# Crystals of space group R-3m that contain cobalt: calculated formation energy, c-axis Drude plasma energy and basal-plane product of resistivity and mean free path

Calculations with PBEsol, carried out in VASP 6.6.1, provide the formation energy, c-axis Drude plasma energy and basal-plane product of resistivity and mean free path of the 8 crystals of space group R-3m that contain cobalt listed below.

```
crystal   formation energy (eV/atom)  c-axis Drude plasma energy (eV)  basal-plane product of resistivity and mean free path (×10⁻¹⁶ Ω m²)
CoRh                          0.0920                              7.1                                                                  4.0
AlCo                         −0.2483                              7.0                                                                  8.4
CoAg                          0.4507                              6.4                                                                  6.2
CoCu3                         0.0802                              6.3                                                                  6.8
CoNiRu2                       0.1729                              5.7                                                                  4.2
FeCoNi2                       0.0120                              5.4                                                                  5.2
Al2Co2Ag                     −0.0280                              4.3                                                                  9.0
Ta2Al3Co                     −0.4023                              3.7                                                                 13.3
```

Of the crystals in the table, CoAg has the highest formation energy, at 0.4507 eV/atom, and Ta2Al3Co has the lowest, at −0.4023 eV/atom. The basal-plane product of resistivity and mean free path tends to decrease as the formation energy increases. Crystals whose formation energy is higher mostly show a smaller basal-plane product of resistivity and mean free path. The tendency is not followed by CoAg and CoRh. Here CoAg has the higher formation energy, 0.4507 eV/atom compared with 0.0920 eV/atom, while its basal-plane product of resistivity and mean free path of 6.2 ×10⁻¹⁶ Ω m² is larger than the value of 4.0 ×10⁻¹⁶ Ω m² for CoRh. Averaged over the 3 crystals that contain aluminium, the formation energy is −0.2262 eV/atom. For the others, the average is 0.1616 eV/atom.